### Computed volume per atom, density and net spin moment per atom across crystals of space group Pmm2

Runs with r2SCAN in VASP give the volume per atom, density and net spin moment per atom of 12 crystals of space group Pmm2 shown below. Whether every crystal listed can be made remains open, since calculations of this kind do not show it. Some exist only on paper.

```
crystal,volume per atom (Å³),density (g/cm³),net moment per atom (μB)
MgMnTeSe,28.892,4.107,0.0
Sc2TiNbAg4,18.516,7.423,0.2
MnCoNiPd,12.876,8.995,1.7
InNi3Pd3Sn,15.844,9.549,0.3
Co6NiRu,11.110,9.591,1.5
Co6PdRu,11.815,9.858,1.5
CoNiCuPd,12.069,9.892,0.7
Mn2FePd4Pt,14.720,11.090,1.6
CoNi6Pt,11.244,11.190,0.8
InNi3Au3Sn,17.142,12.115,0.1
MnCoPdPt,14.088,12.240,1.7
In2CoAu4Sn,19.736,12.570,0.3
```

- Across the table, volumes per atom and net spin moments per atom mostly move in opposite directions.
- Not every pair follows the rule. The volume per atom of MnCoPdPt is larger than that of CoNi6Pt, 14.088 Å³ against 11.244 Å³, yet its net spin moment per atom, 1.7 μB, is larger than that of CoNi6Pt, 0.8 μB.
- Crystals that contain indium (3 in the table) average 0.2 μB in net spin moment per atom, against 1.1 μB for the others.